Exercise: mean nearest-neighbour distance and formation energy for a set of crystals of space group Cm

For this exercise, the mean nearest-neighbour distance and formation energy of 14 crystals of space group Cm were calculated with PBEsol, using VASP 6.6.1, and collected in the table below. We obtained the mean atomic mass from the formula of each crystal, not from the calculations.

| crystal | mean nearest-neighbour distance (Å) | formation energy (eV/atom) | mean atomic mass (u) |
|---|---|---|---|
| HfPt2TeSe5 | 2.5428 | -0.6162 | 121.23 |
| ScGe2BiTe4Se | 2.7913 | -0.4082 | 109.84 |
| Ba4CdSnAs4 | 2.9159 | -0.8715 | 108.01 |
| TiTa2PbSe8 | 2.4594 | -0.5673 | 104.06 |
| MgZnHg6Se2S6 | 2.4699 | -0.3817 | 102.72 |
| NbW4MoC6 | 2.1774 | -0.2280 | 83.02 |
| ZrCu | 2.6139 | -0.1416 | 77.39 |
| ZrHf2Ti3N6 | 2.1236 | -1.9304 | 56.32 |
| Ta3VO10 | 1.8458 | -2.5973 | 53.84 |
| MgZn3S4 | 2.3344 | -0.9519 | 43.59 |
| TiNbCN | 2.1402 | -1.2232 | 41.70 |
| Rb2BrClO6 | 1.8729 | -0.8115 | 38.23 |
| Sc4AlGa3N8 | 2.1450 | -1.2475 | 33.00 |
| NaLiAlCoO4 | 1.9662 | -2.0853 | 22.48 |

Crystals with a larger mean nearest-neighbour distance mostly had a higher formation energy as well, though the tendency was not strict. One exception was Ba4CdSnAs4. Its mean nearest-neighbour distance of 2.9159 Å was larger than the 2.1774 Å of NbW4MoC6, but its formation energy of -0.8715 eV/atom was lower than the -0.2280 eV/atom of NbW4MoC6. The formation energy was highest for ZrCu and lowest for Ta3VO10, with values of -0.1416 eV/atom and -2.5973 eV/atom.